VASP was used to compute the density of states near the Fermi level and work function of 16 films with (100) faces with r2SCAN. The table collects the results. The structures themselves were not relaxed here. That was done before, with PBE.

| crystal | crystal structure | film | DOS within 0.2 eV of the Fermi level (states/eV per atom) | work function (eV) |
|---|---|---|---|---|
| HfW(100) | Cmmm | 6.7 Å | 1.344 | 3.6 |
| NbW2(100) | Fmmm | 6.4 Å | 1.107 | 4.1 |
| CeAsS(100) | P4/nmm | 5.9 Å | 0.935 | 4.2 |
| TiCo2MoSi2(100) | Pmn2_1 | 7.2 Å | 0.866 | 4.6 |
| TiCoSi(100) | Pnma | 12.2 Å | 0.860 | 4.9 |
| NbNi3(100) | Pmmn | 8.5 Å | 0.706 | 4.8 |
| Sc2Ni2Sn(100) | P4/mbm | 3.6 Å | 0.693 | 3.3 |
| Ti2SiGe3(100) | C2 | 6.5 Å | 0.608 | 4.3 |
| LuNi2B2C(100) | I4/mmm | 6.9 Å | 0.492 | 4.3 |
| IrTe2(100) | – | 10 Å, Te at the surface | 0.486 | 4.9 |
| NiPtSi2(100) | Pmn2_1 | 7.0 Å | 0.404 | 4.9 |
| PdSi(100) | Pnma | 11.2 Å | 0.397 | 4.9 |
| LaIrSi3(100) | I4mm | 6.4 Å | 0.339 | 4.0 |
| Cu3Sn(100) | Pmmn | 8.7 Å | 0.302 | 4.7 |
| Li2NiAuO4(100) | I-4m2 | 10.8 Å | 0.290 | 5.1 |
| LaCuSbO(100) | P4/nmm | 6.1 Å | 0.102 | 2.4 |

The density of states near the Fermi level ranges from 0.102 states/eV per atom for LaCuSbO(100) up to 1.344 states/eV per atom for HfW(100). The work function and the density of states near the Fermi level vary here without a clear connection.